The table below lists the outward shift of the neighbours and defect formation energy of 11 point defects in crystals that contain niobium, which we calculate with PET-OMat-S in UPET.

```
crystal,crystal structure,defect,mean outward shift of neighbours (Å),defect formation energy (eV)
TiNbGe4,Amm2,"Nb vacancy, cell of 29 atoms",-0.08,1.09
Nb3Ge,Pm-3n,"Ge vacancy, cell of 31 atoms",-0.02,3.02
HfTi2NbN4,P3m1,"Nb vacancy, cell of 31 atoms",0.06,3.02
Nb2N,P-31m,"Nb vacancy, cell of 26 atoms",0.03,2.31
TiNbCo4,F-43m,"Ti-on-Co antisite, cell of 24 atoms",0.02,-0.01
YNbMo4,F-43m,"Nb-on-Y antisite, cell of 24 atoms",-0.04,0.11
Ta2NbRu3,P4/mmm,"Ta-on-Nb antisite, cell of 24 atoms",-0.01,-0.10
Ti2NbAl9,C2/m,"Al vacancy (site 5 of 5), cell of 35 atoms",-0.04,2.24
TiNbC2,P4/mmm,"Ti-on-Nb antisite, cell of 32 atoms",-0.02,-0.73
NbW3,Cmmm,"W-on-Nb antisite, cell of 36 atoms",-0.02,-0.12
Zr3NbC2N2,R-3m,"Zr-on-Nb antisite, cell of 32 atoms",0.03,-0.74
```

The Nb vacancy in HfTi2NbN4 shows the largest outward shift of the neighbours in the table, at 0.06 Å, while the Nb vacancy in TiNbGe4 has the smallest, at -0.08 Å. In this table, outward shift of the neighbours and defect formation energy show no clear relation. The 3 crystals that contain nitrogen have a mean outward shift of the neighbours of 0.04 Å, the others one of -0.03 Å. All defects here carry no charge. We take their energies for atoms exchanged with the pure elements.